**Table of formation energy, density of states near the Fermi level and mean nearest-neighbour distance for crystals of space group Cm**

The table lists the formation energy, density of states near the Fermi level and mean nearest-neighbour distance of 15 crystals of space group Cm, calculated with PBEsol in GPAW. Note on the mass column: these values follow from the formulas and are not calculated results.

| crystal | formation energy (eV/atom) | DOS within 0.2 eV of the Fermi level (states/eV per atom) | mean atomic mass (u) | mean nearest-neighbour distance (Å) |
|---|---|---|---|---|
| SnGeSiC | 0.3673 | 0.31 | 57.86 | 2.094 |
| In2Ag2Si | 0.1650 | 0.37 | 94.69 | 2.787 |
| Fe3Ag3Se4 | 0.0871 | 1.00 | 80.70 | 2.503 |
| Co2RhIr | 0.0520 | 1.44 | 103.25 | 2.523 |
| AuHgPbP2 | -0.0323 | 0.34 | 133.34 | 2.500 |
| VMoH | -0.1409 | 0.40 | 49.30 | 1.780 |
| Al5CoNi | -0.2110 | 0.52 | 36.08 | 2.504 |
| Al5NiCu | -0.2216 | 0.35 | 36.74 | 2.530 |
| W4MoC5 | -0.2438 | 0.16 | 89.14 | 2.185 |
| TaW3Si5 | -0.3294 | 0.38 | 96.99 | 2.542 |
| Al4Co3 | -0.3431 | 0.64 | 40.68 | 2.389 |
| W2MoSi5Ge | -0.4186 | 0.10 | 75.19 | 2.600 |
| Al4Ni3 | -0.4389 | 0.34 | 40.57 | 2.419 |
| Mg2Sn2Te3Se3 | -0.4773 | 0.31 | 90.57 | 2.718 |
| Tl2Cu2Br3Cl3 | -0.6505 | 0.64 | 88.19 | 2.518 |

The highest density of states near the Fermi level belongs to Co2RhIr, at 1.44 states/eV per atom. The lowest density of states near the Fermi level belongs to W2MoSi5Ge, at 0.10 states/eV per atom. In this table, the density of states near the Fermi level and the formation energy show no clear relation to each other. Averaged over the 3 crystals that contain cobalt, the density of states near the Fermi level comes to 0.87 states/eV per atom, compared with 0.39 states/eV per atom for the rest.